The table below lists the minimum optical phonon frequency and density of 8 crystals of space group Imm2 that contain oxygen, calculated with PBEsol in VASP 6.6.1.

| crystal | min. optical phonon at Γ (cm⁻¹) | density (g/cm³) |
|---|---|---|
| LuGaO3 | -108.5 | 8.8 |
| Zn2CdO3 | 76.3 | 6.1 |
| BaTi2SnO6 | 54.2 | 5.8 |
| Mg2Zn2CdO5 | 62.6 | 4.9 |
| ScAl2GaO6 | 56.5 | 4.7 |
| LiNO2 | 130.6 | 2.2 |
| NaNO2 | 129.0 | 2.2 |
| KNO2 | 96.0 | 1.9 |

No crystal in the table exceeds the density of LuGaO3, which is 8.8 g/cm³, and none falls below that of KNO2, which is 1.9 g/cm³. Across the table, the minimum optical phonon frequency tends to decrease as the density increases, though not in every case. The tendency does not hold for Zn2CdO3 and ScAl2GaO6: with 6.1 g/cm³ the density of Zn2CdO3 is higher than the 4.7 g/cm³ of ScAl2GaO6, while the minimum optical phonon frequency of Zn2CdO3, 76.3 cm⁻¹, is higher than that of ScAl2GaO6, 56.5 cm⁻¹. Where the table lists a negative phonon frequency, the value should be read as imaginary. Such a frequency shows that the structure, in its present form, is not stable.